Films with (110) faces, calculated density of states near the Fermi level and work function

The table lists density of states near the Fermi level and work function for 9 films with (110) faces. All values were calculated at the vdW-DF-cx level with VASP 6.6.1. All calculations start from structures relaxed with r2SCAN.

| crystal | crystal structure | film | DOS within 0.2 eV of the Fermi level (states/eV per atom) | work function (eV) |
|---|---|---|---|---|
| ZrTi2CN2(110) | I4mm | 8.7 Å | 0.28 | 3.042 |
| PtRu(110) | P4/mmm | 7.6 Å | 1.57 | 5.556 |
| HfAl(110) | Cmcm | 12.3 Å | 0.93 | 3.370 |
| InAs(110) | rock salt | 12.0 Å | 0.56 | 4.760 |
| NiRu(110) | P4/mmm | 5.4 Å | 1.65 | 4.992 |
| AlPt(110) | CsCl type | 8.6 Å | 0.39 | 4.860 |
| ZnRu2Ge(110) | P4/mmm | 4.2 Å | 1.53 | 4.820 |
| AlRu2W(110) | Heusler | 6.4 Å | 0.60 | 4.882 |
| Hf2TiC3(110) | I4/mmm | 11.3 Å | 0.15 | 4.314 |

Crystals with a larger work function mostly have a higher density of states near the Fermi level as well. AlPt(110) breaks the pattern when set beside HfAl(110). Its work function is larger (4.860 eV against 3.370 eV). Its density of states near the Fermi level, however, is lower (0.39 states/eV per atom against 0.93 states/eV per atom). ZnRu2Ge(110) has a work function of 4.820 eV and AlRu2W(110) one of 4.882 eV. Their density of states near the Fermi level values, 1.53 states/eV per atom and 0.60 states/eV per atom, lie well apart. NiRu(110) has the highest density of states near the Fermi level here (1.65 states/eV per atom). Hf2TiC3(110) has the lowest (0.15 states/eV per atom). The mean density of states near the Fermi level is 1.34 states/eV per atom for the 4 crystals that contain ruthenium. It is 0.46 states/eV per atom for all other entries.